**Table of defect formation energy and maximum shift of a host atom for point defects in crystals that contain cobalt**

The data set covers 8 point defects in crystals that contain cobalt. Their defect formation energy and maximum shift of a host atom are computed values, from PET-OMat-S calculations run in UPET.

| crystal | crystal structure | defect | defect formation energy (eV) | max. shift of a host atom (Å) |
|---|---|---|---|---|
| Co3PdSi4 | R3 | Si vacancy (next to 6 Co, 1 Pd and 6 Si), cell of 31 atoms | 0.999 | 0.16 |
| CoPd | R-3m | N interstitial, cell of 33 atoms | 0.826 | 0.14 |
| Fe6CoPt | P4/mmm | Co vacancy, cell of 31 atoms | 1.836 | 0.06 |
| CoNiPd | P3m1 | Pd vacancy, cell of 26 atoms | 1.248 | 0.06 |
| AlFeCo2 | Heusler | Al vacancy, cell of 31 atoms | 3.420 | 0.05 |
| TiCoSb | half-Heusler | Co vacancy, cell of 23 atoms | 2.017 | 0.04 |
| FeCoNi | I4mm | Co-on-Fe antisite, cell of 27 atoms | 0.005 | 0.03 |
| FeCoPd | Imm2 | Fe-on-Co antisite, cell of 27 atoms | -0.026 | 0.01 |

Within this table, maximum shift of a host atom and defect formation energy show no clear relationship. The 4 crystals that contain iron have a mean maximum shift of a host atom of 0.04 Å. For the remaining entries the mean is 0.10 Å.

Defect energies are given for neutral defects, with atoms exchanged with the pure elements.